We list 11 crystals that contain manganese in the table below. Each row shows the density of states near the Fermi level, degree of spin polarisation near the Fermi level and net spin moment per atom of one crystal. These values were computed with LDA in VASP. The structures used here were not relaxed with the same method. Their relaxation had been done with PBE.

```
crystal,DOS within 0.2 eV of the Fermi level (states/eV per atom),degree of spin polarisation (%),net moment per atom (μB)
Mn3Co3Pt2 (P4mm),1.5,21.49,1.901
MnFe7 (P2/m),1.1,41.97,1.960
MnNiPdPt (Pmmm),1.1,6.75,1.126
MnFeO2 (I4_1/amd),0.9,36.00,2.082
MnFeGe2 (P2_1),0.9,46.80,0.740
Mn3Ni3SbP2 (P-6),0.7,61.76,0.740
Mn3Al3IrSn (P-6m2),0.7,9.15,0.648
Mn4AlGaB4 (C2/m),0.7,21.73,0.124
Mn2HgIr4Ge (R-3m),0.6,84.11,1.009
VMnB2O6 (R-3),0.5,100.00,0.600
RbMnTe2 (I-4m2),0.4,99.80,1.000
```

As a rule, a higher density of states near the Fermi level goes with a lower degree of spin polarisation near the Fermi level in this table. MnFe7 and Mn3Al3IrSn go against this tendency. The density of states near the Fermi level of MnFe7 is higher, at 1.1 states/eV per atom against 0.7 states/eV per atom. Yet its degree of spin polarisation near the Fermi level is higher, at 41.97 % against 9.15 %. The highest degree of spin polarisation near the Fermi level belongs to VMnB2O6. The lowest degree of spin polarisation near the Fermi level belongs to MnNiPdPt.